Calculated elastic constant C12, transverse speed of sound and elastic constant C13 of crystals that contain oxygen

The table below lists the elastic constant C12, transverse speed of sound and elastic constant C13 of 19 crystals that contain oxygen, as calculated with MACE-MPA-0 in MACE 0.3.16. The mean atomic mass is given for reference. It is determined by the formula rather than by the calculations.

\begin{tabular}{lrrrr}
\hline
crystal & C12 (GPa) & transverse speed of sound (km/s) & mean atomic mass (u) & C13 (GPa) \\
\hline
GaAu2BiO4 (P-3m1) & 77.1 & 1.378 & 92 & 85.4 \\
Ba2PdPbO4 (I4/mmm) & 81.5 & 2.097 & 82 & 39.0 \\
ZrHfCO (R3m) & 149.4 & 3.244 & 74 & 129.6 \\
YCuTeO (P3m1) & 67.8 & 1.765 & 74 & 27.8 \\
Ta2CuHgO6 (R32) & 74.2 & 2.279 & 72 & 109.2 \\
RuBiO3 (R3m) & 97.9 & 2.200 & 72 & 85.5 \\
GaInBi2O6 (R3) & 123.8 & 2.267 & 70 & 95.6 \\
AlRuBi2O6 (P4/mmm) & 137.8 & 2.349 & 64 & 143.1 \\
CaMgPt3O8 (R3m) & 109.8 & 2.241 & 60 & 68.9 \\
MgPbO3 (R3c) & 93.5 & 2.943 & 56 & 73.9 \\
LiCuPt2O6 (R32) & 167.6 & 2.330 & 56 & 122.8 \\
ZnIn2SnO6 (R3) & 126.1 & 2.812 & 51 & 85.4 \\
Zn3CdO4 (P-4m2) & 63.8 & 2.371 & 47 & 103.2 \\
TiSbO3 (R3m) & 92.9 & 2.574 & 44 & 57.3 \\
AlInCO (P6\_3mc) & 116.1 & 3.496 & 42 & 93.6 \\
BaZrAl2O6 (P4/mmm) & 153.6 & 4.356 & 38 & 100.5 \\
BaLi2O2 (I4\_1/amd) & 17.6 & 2.649 & 37 & 46.7 \\
Mg6CdO7 (R-3m) & 81.1 & 4.667 & 26 & 71.5 \\
NiPO4 (P3\_121) & 19.1 & 2.413 & 26 & 15.5 \\
\hline
\end{tabular}

The highest transverse speed of sound in the table belongs to Mg6CdO7 (4.667 km/s), the lowest to GaAu2BiO4 (1.378 km/s). The mean atomic mass and the transverse speed of sound tend to move in opposite directions: where the mean atomic mass is higher, the transverse speed of sound is mostly lower. Consider, as a counterexample, ZrHfCO and LiCuPt2O6. The mean atomic mass is 74 u for ZrHfCO and 56 u for LiCuPt2O6, whereas the transverse speed of sound is 3.244 km/s and 2.330 km/s, so the transverse speed of sound of ZrHfCO is higher despite its higher mean atomic mass. The mean transverse speed of sound is 3.400 km/s among the 3 crystals that contain aluminium and 2.514 km/s among the rest.